Densities of states near the Fermi level of crystals that contain sulfur

This file holds densities of states near the Fermi level for 14 crystals that contain sulfur. The values come from PBEsol calculations run in PySCF. Before these calculations, all structures had been relaxed with PBE+D3(BJ). The mean atomic mass is not a calculated result. It follows from the formula.

| crystal | structure | DOS within 0.2 eV of the Fermi level (states/eV per atom) | mean atomic mass (u) |
|---|---|---|---|
| NbS2 | R-3m | 0.561 | 52 |
| VMoS4 | P-6m2 | 0.377 | 46 |
| Hf2TaSe3S3 | P3m1 | 0.280 | 97 |
| InS | zinc blende | 0.581 | 73 |
| Re2SeS3 | P3m1 | 0.737 | 91 |
| TaSnSe2S2 | Pm | 0.409 | 87 |
| NbSn2S6 | P-3m1 | 0.260 | 58 |
| VSn2S6 | P-3m1 | 0.291 | 53 |
| Nb2SeS3 | P3m1 | 0.873 | 60 |
| NbPt2Te4S2 | P3m1 | 0.559 | 118 |
| NbSnS4 | P2/m | 0.434 | 57 |
| InS | NiAs type | 0.317 | 73 |
| TiSnSe2S2 | P2/m | 0.256 | 65 |
| TaSn2S6 | P-3m1 | 0.228 | 68 |

In this table, the mean atomic mass says little about the density of states near the Fermi level. Among these crystals, the density of states near the Fermi level of Nb2SeS3 is highest, at 0.873 states/eV per atom. The density of states near the Fermi level of TaSn2S6 is lowest, at 0.228 states/eV per atom. Whether a crystal can be made is not shown by these calculations. Some entries are known only in theory.